### Results for crystals of space group R32, density and band gap

For 8 crystals of space group R32 I computed the density and band gap with PBE in the unnamed plane-wave code, and the results are collected in the table below.

```
crystal    density (g/cm³)  band gap (eV)
Sr3MgSi8               3.1           0.00
ScInO3                 5.5           2.78
NbInO3                 5.6           0.00
ScAl2BiO6              6.4           2.48
GaInO3                 6.7           1.42
BaHfTi2O6              6.7           0.00
GaIn3O6                6.8           1.06
Zr3Mn3Bi2              8.9           0.00
```

For ScInO3 and NbInO3 the density is practically the same (5.5 g/cm³ and 5.6 g/cm³), whereas the band gap comes out at 2.78 eV and 0.00 eV respectively. Comparing the density with the band gap row by row, no consistent pattern shows up.